The table below lists the minimum direct gaps of 7 crystals with the zinc-blende structure, calculated with HSEsol in VASP. The crystal structures used here had been relaxed beforehand with PBE. The mean atomic mass in the table is not a result of the calculations but follows directly from the formula.

```
crystal  mean atomic mass (u)  minimum direct gap (eV)
GaP                        50                     2.46
CdTe                      120                     1.23
CuCl                       49                     2.22
BeSe                       44                     5.21
GaSb                       96                     0.40
GaN                        42                     2.75
GaAs                       72                     0.92
```

We can see a general tendency here: where the mean atomic mass is higher, the minimum direct gap is mostly smaller. The tendency does not hold for GaP and CuCl. With a higher mean atomic mass (50 u against 49 u), GaP still has a larger minimum direct gap (2.46 eV against 2.22 eV). The minimum direct gap ranges from 0.40 eV for GaSb up to 5.21 eV for BeSe. Consider GaN 2.75 eV, GaP 2.46 eV, GaAs 0.92 eV, GaSb 0.40 eV. Here one element moves down its group of the periodic table, and the minimum direct gap drops steadily from one member to the next.